## Crystals of space group Cm: longitudinal speed of sound and shear modulus

The values in the table are not measured but calculated: longitudinal speed of sound and shear modulus for 15 crystals of space group Cm, obtained with PET-OMat-S in UPET.

| crystal | longitudinal speed of sound (km/s) | shear modulus (GPa) |
|---|---|---|
| YSc2Ga2InN6 | 6.5 | 75.7 |
| Ga3In2Sb3As2 | 3.8 | 25.5 |
| Ga2In2Te5S | 2.6 | 12.7 |
| MnCdO2 | 4.9 | 22.5 |
| Al5GaAs3P3 | 6.3 | 43.0 |
| CrW2MoC4 | 7.5 | 239.5 |
| Ni3RhRu | 5.9 | 102.6 |
| Zn2Cd3HgS6 | 4.1 | 20.6 |
| In4BSb5 | 3.6 | 22.3 |
| Li4VInO6 | 5.1 | 23.8 |
| Zr7HfS4 | 5.3 | 48.9 |
| Ga3Sn | 3.4 | 18.4 |
| Sc3AlGa2N6 | 6.9 | 55.3 |
| Zn2CdHg3Te3S3 | 3.3 | 17.3 |
| Al3In3P2N4 | 5.9 | 41.6 |

Of the crystals in the table, CrW2MoC4 has the highest shear modulus, 239.5 GPa, and Ga2In2Te5S the lowest, 12.7 GPa. Crystals with a higher longitudinal speed of sound mostly have a higher shear modulus as well. Not every pair follows this. Although MnCdO2 has a higher longitudinal speed of sound than Ga3In2Sb3As2 (4.9 km/s against 3.8 km/s), its shear modulus is lower (22.5 GPa against 25.5 GPa).

Calculations of this kind do not tell us whether all of these crystals can be made. Some of them exist only on paper.